Recorded below are the elastic constant C44 and Poisson's ratio of 8 crystals that contain germanium. Every value was calculated with PET-MAD-S 1.6 using UPET.

<table>
<tr><th>crystal</th><th>C44 (GPa)</th><th>Poisson's ratio</th></tr>
<tr><td>BeGeAs2 (I-42d)</td><td>63.5</td><td>0.21</td></tr>
<tr><td>GeSnS2 (R-3m)</td><td>50.3</td><td>0.26</td></tr>
<tr><td>NbRuGe (P-6m2)</td><td>45.4</td><td>0.35</td></tr>
<tr><td>GeSn (P-3m1)</td><td>19.7</td><td>0.30</td></tr>
<tr><td>HfNbGe2 (P4/mmm)</td><td>19.6</td><td>0.33</td></tr>
<tr><td>WMoSiGe (P3m1)</td><td>216.4</td><td>0.22</td></tr>
<tr><td>TaSi4Ge4C (R3m)</td><td>35.6</td><td>0.32</td></tr>
<tr><td>Ge3C (P-4m2)</td><td>78.0</td><td>0.25</td></tr>
</table>

The Poisson's ratio ranges from 0.21 for BeGeAs2 to 0.35 for NbRuGe. The elastic constant C44 and the Poisson's ratio broadly run against each other: crystals whose elastic constant C44 is higher mostly have a lower Poisson's ratio. NbRuGe and GeSn do not fit the pattern. With 45.4 GPa, NbRuGe has a higher elastic constant C44 than GeSn with 19.7 GPa, yet the Poisson's ratio of NbRuGe (0.35) is higher than that of GeSn (0.30).